Band gap, lattice parameter c and mean nearest-neighbour distance across crystals of space group R-3c

The table below lists 7 crystals of space group R-3c with their band gap, lattice parameter c and mean nearest-neighbour distance, all calculated with SCAN+rVV10 in VASP 6.6.1.

| crystal | band gap (eV) | c (Å) | mean nearest-neighbour distance (Å) |
|---|---|---|---|
| TiBiO3 | 0.00 | 12.68 | 2.09 |
| LaInO3 | 3.60 | 13.99 | 2.18 |
| LaGaO3 | 4.37 | 13.34 | 2.06 |
| LaAlO3 | 4.43 | 13.07 | 2.02 |
| YGaO3 | 4.85 | 12.84 | 2.01 |
| ScBO3 | 4.87 | 15.21 | 1.53 |
| LuBO3 | 5.67 | 15.94 | 1.55 |

LaInO3 has the largest mean nearest-neighbour distance of the table, 2.18 Å. At the other end is ScBO3, with 1.53 Å. Crystals with a larger mean nearest-neighbour distance mostly have a smaller band gap, although this is a tendency rather than a strict rule. Compare LaInO3 with TiBiO3. Although the mean nearest-neighbour distance of LaInO3 (2.18 Å) is larger than that of TiBiO3 (2.09 Å), the band gap of LaInO3 (3.60 eV) is larger than that of TiBiO3 (0.00 eV). For LaAlO3 2.02 Å, LaGaO3 2.06 Å, LaInO3 2.18 Å, which differ only in one element from the same group, the mean nearest-neighbour distance increases from each crystal to the next.